# Computed density and volume per atom of crystals that contain molybdenum

The table contains 14 crystals that contain molybdenum together with their density and volume per atom, which were calculated with PET-OMat-S in UPET. The mean atomic mass was not calculated in the runs. It was worked out from the chemical formula.

| crystal | structure | density (g/cm³) | volume per atom (Å³) | mean atomic mass (u) |
|---|---|---|---|---|
| MnMoN2 | P6_3/mmc | 7.9 | 9.344 | 44.7 |
| TaV2MoC4 | C2/m | 8.9 | 9.979 | 53.4 |
| MoO2 | fluorite | 6.8 | 10.384 | 42.6 |
| ZrHf2MoO8 | Pmm2 | 8.4 | 11.044 | 56.0 |
| CrMo3N2 | C2/m | 8.8 | 11.553 | 61.3 |
| MoC | P3m1 | 7.5 | 11.946 | 54.0 |
| Ni3Mo2P | P6_3/mmc | 9.2 | 12.021 | 66.5 |
| TiTa2Co8Mo | P3m1 | 10.9 | 12.354 | 81.4 |
| Cu5IrWMo | Amm2 | 12.3 | 13.329 | 98.7 |
| NiRuMo | C2/m | 10.5 | 13.540 | 85.2 |
| NiRu6Mo3 | P3m1 | 11.2 | 14.179 | 95.3 |
| Pd5Pt3Mo4 | C2 | 13.7 | 15.197 | 125.1 |
| Ta2CoMo | Heusler | 13.7 | 15.676 | 129.2 |
| MoAs | WC type | 8.7 | 16.279 | 85.4 |

I found that a larger volume per atom usually went together with a higher mean atomic mass. The trend was broken by MoAs and Cu5IrWMo: although the volume per atom of MoAs (16.279 Å³) was larger than that of Cu5IrWMo (13.329 Å³), its mean atomic mass (85.4 u) was lower than that of Cu5IrWMo (98.7 u). Of all the crystals in the table, MoAs had the largest volume per atom (16.279 Å³), and MnMoN2 had the smallest volume per atom (9.344 Å³). Whether each of these crystals can be made was not shown by these calculations, and a few of them exist only on paper.